Here we compare 7 crystals of space group P1 by their lattice parameter b and Poisson's ratio. Every value comes from an r2SCAN calculation in VASP.

| crystal | b (Å) | Poisson's ratio |
|---|---|---|
| Cd2GeSnAsP3 | 5.9145 | 0.2853 |
| Be2SiSnSb3As | 5.8407 | 0.2223 |
| Be2SiSnSb2As2 | 5.7234 | 0.2193 |
| Be2SiSnSbAs3 | 5.6039 | 0.2174 |
| Be2SiGeAs3P | 5.3190 | 0.1979 |
| Be2SiGeAs2P2 | 5.2607 | 0.1960 |
| Be2SiGeAsP3 | 5.2076 | 0.1951 |

The ranking by Poisson's ratio and the ranking by lattice parameter b agree completely. Split the table in two: 4 crystals contain tin and average a Poisson's ratio of 0.2361, and the remaining ones average 0.1963.